# Calculated density of states near the Fermi level and work function of films with (010) faces that contain silicon

This table lists the density of states near the Fermi level and work function of 8 films with (010) faces that contain silicon, calculated with LDA in VASP. Before these calculations, all structures had been relaxed with r2SCAN.

```
crystal        crystal structure    film  DOS within 0.2 eV of the Fermi level (states/eV per atom)  work function (eV)
NiSi(010)                   Pmmn  14.6 Å                                                       0.32                5.09
WMoSi3Ge(010)               Amm2   4.6 Å                                                       0.66                4.67
TiPdSi2(010)              P2_1/m   7.0 Å                                                       0.64                4.73
CoPtSiGe(010)             Pmc2_1  18.1 Å                                                       0.33                4.97
TiSi(010)                   Cmmm  12.4 Å                                                       0.72                3.82
TiSiGe(010)                 Fdd2   8.6 Å                                                       0.76                3.99
MoSiGe(010)                 Fdd2   4.4 Å                                                       0.82                4.59
CoNiSiGe(010)             Pmc2_1  17.5 Å                                                       0.35                4.64
```

Crystals with a larger work function tend to have a lower density of states near the Fermi level. MoSiGe(010) and TiSi(010) go against the trend. With 4.59 eV against 3.82 eV, MoSiGe(010) has the larger work function, yet its density of states near the Fermi level of 0.82 states/eV per atom is higher than the 0.72 states/eV per atom of TiSi(010).

NiSi(010) comes out on top for work function with 5.09 eV, while TiSi(010) sits at the bottom with 3.82 eV. On average, the work function is 4.18 eV for the 3 crystals that contain titanium and 4.79 eV for the rest.